Listed below are 12 crystals of three elements together with their volume per atom and formation energy. These quantities were computed at the MACE-MPA-0 level, and MACE was used for all calculations.

| crystal | structure | volume per atom (Å³) | formation energy (eV/atom) |
|---|---|---|---|
| ZrNbN2 | Imma | 11.619 | -1.34 |
| LaCuPb | P6_3/mmc | 25.733 | -0.41 |
| Mn2Co2N | Cmmm | 10.530 | -0.13 |
| Ru5Si3Ge2 | P2/m | 13.105 | -0.47 |
| TaRuS4 | P2_1/c | 16.807 | -0.50 |
| MnNi2Mo | Pmmm | 12.457 | -0.01 |
| FeNi2B3 | C2/m | 7.920 | -0.26 |
| InAlN2 | P-6m2 | 12.987 | -0.33 |
| NiCuPt | P3m1 | 13.111 | -0.03 |
| CoPtSi | P6_3/mmc | 12.692 | -0.42 |
| FeNiP | P-62m | 10.943 | -0.48 |
| Si4Ge5Pb | R3m | 23.528 | 0.11 |

No consistent trend linking the volume per atom to the formation energy can be identified from the values listed. A mean volume per atom of 11.108 Å³ is obtained for the 4 crystals that contain nickel, and one of 15.875 Å³ for the remaining crystals. The smallest volume per atom is obtained for FeNi2B3, with 7.920 Å³, and the largest for LaCuPb, with 25.733 Å³.